Crystals of space group P-43m that contain antimony: mean nearest-neighbour distance, Young's modulus and density

We calculated the mean nearest-neighbour distance, Young's modulus and density of 9 crystals of space group P-43m that contain antimony. The method was r2SCAN. The program was VASP. The results are collected in the table below.

| crystal | mean nearest-neighbour distance (Å) | Young's modulus (GPa) | density (g/cm³) |
|---|---|---|---|
| Al4SbAs3 | 2.4990 | 103 | 3.9 |
| Al4Sb3P | 2.5235 | 90 | 3.9 |
| Al4Sb3As | 2.5712 | 88 | 4.1 |
| Al3GaSb4 | 2.6699 | 82 | 4.5 |
| Si3Sb4 | 2.6310 | 68 | 4.8 |
| In4SbP3 | 2.6093 | 78 | 5.0 |
| Ga4SbAs3 | 2.4929 | 107 | 5.4 |
| In4SbAs3 | 2.6824 | 66 | 5.5 |
| In4Sb3As | 2.7445 | 58 | 5.6 |

Let us start with the Young's modulus. Ga4SbAs3 has the highest Young's modulus in the table, at 107 GPa. In4Sb3As has the lowest, at 58 GPa. There is a tendency in the table. Crystals with a larger mean nearest-neighbour distance generally show a lower Young's modulus. It holds for most crystals, but not necessarily for all. The trend has exceptions, and Al3GaSb4 and Si3Sb4 are one example. Al3GaSb4 has a larger mean nearest-neighbour distance than Si3Sb4 (2.6699 Å versus 2.6310 Å). Still, the Young's modulus of Al3GaSb4 is higher (82 GPa versus 68 GPa). Take the 3 crystals that contain indium. Their Young's modulus averages 67 GPa. The other crystals average 90 GPa.